**Films that contain antimony: band gap and mean nearest-neighbour distance**

This table holds band gap and mean nearest-neighbour distance for 9 films that contain antimony, all calculated in VASP at the PBE level.

| crystal | crystal structure | film | band gap (eV) | mean nearest-neighbour distance (Å) |
|---|---|---|---|---|
| AlGaSbP(11-20) | R3m | 4.1 Å | 1.66 | 2.400 |
| Al3SbAsP(010) | Imm2 | 8.2 Å | 0.73 | 2.454 |
| AlInSbP(11-20) | R3m | 6.4 Å | 0.20 | 2.525 |
| Al2In3SbAs4(11-20) | R3m | 8.6 Å | 1.02 | 2.576 |
| CrSb2(101) | I4/mcm | 8.6 Å | 0.00 | 2.753 |
| SnSb2(10-11) | – | 11 Å, Sn at the surface | 0.00 | 2.934 |
| Lu2YSb3(001) | – | 9 Å, Lu at the surface | 0.00 | 3.027 |
| PrSbTe(100) | P4/nmm | 4.4 Å | 0.00 | 3.034 |
| La2YSb3(001) | – | 9 Å, La at the surface | 0.00 | 3.103 |

La2YSb3(001) has the largest mean nearest-neighbour distance, 3.103 Å. AlGaSbP(11-20) has the smallest, 2.400 Å. Crystals with a larger mean nearest-neighbour distance mostly have a smaller band gap. Al2In3SbAs4(11-20) and Al3SbAsP(010) go against this tendency. Al2In3SbAs4(11-20) has the larger mean nearest-neighbour distance (2.576 Å against 2.454 Å), yet its band gap is larger: 1.02 eV against 0.73 eV.